For 20 single layers, the mean nearest-neighbour distance and band gap were computed at the rev-vdW-DF2 level with Quantum ESPRESSO. The values are given in the table.

```
crystal     mean nearest-neighbour distance (Å)  band gap (eV)
AgF2                                       2.10            0.0
GaBi2SbTe6                                 2.93            0.2
SnTe                                       2.95            0.7
WTeS                                       2.54            1.3
MoSeS                                      2.45            1.6
FePTe3                                     2.49            0.0
VSe2                                       2.47            0.0
MoSe2                                      2.54            1.5
GeSb2S4                                    2.66            0.0
CoSO                                       2.02            0.0
Sc2GeTe4                                   2.84            0.0
PdS2                                       2.19            1.3
Tl2O                                       2.55            1.0
TlGeF3                                     2.07            4.4
PtTe                                       2.63            0.0
Si                                         2.25            0.0
NbS2                                       2.48            0.0
CoTe2                                      2.56            0.0
Mo3Te2Se4                                  2.60            0.0
In2GeTe4                                   2.92            0.0
```

Within this set of crystals, the band gap showed no clear dependence on the mean nearest-neighbour distance. The extremes of the mean nearest-neighbour distance were 2.95 Å for SnTe and 2.02 Å for CoSO.